For 7 crystals that contain strontium, the band gap and effective hole mass were calculated with PBEsol, using VASP 6.6.1. The results are given in the table below.

```
crystal             band gap (eV)  hole mass (mₑ)
Sr2Ca2As2O (Cmm2)            1.11             0.3
Ra2SrP2O8 (R-3m)             5.17             2.4
SrCaTiSnO6 (Pmmm)            2.90             1.1
Sr2Li2TeC (Pmn2_1)           0.60             0.5
SrSc2HfO6 (Imm2)             3.83             1.1
SrTe (rock salt)             1.55             0.3
SrHf2PbO6 (P4/nbm)           3.25             1.4
```

Crystals with a larger band gap tend to have a larger effective hole mass as well. The tendency does not hold for every pair. For SrTe, the band gap is larger than for Sr2Li2TeC (1.55 eV and 0.60 eV), but the effective hole mass is smaller (0.3 mₑ and 0.5 mₑ).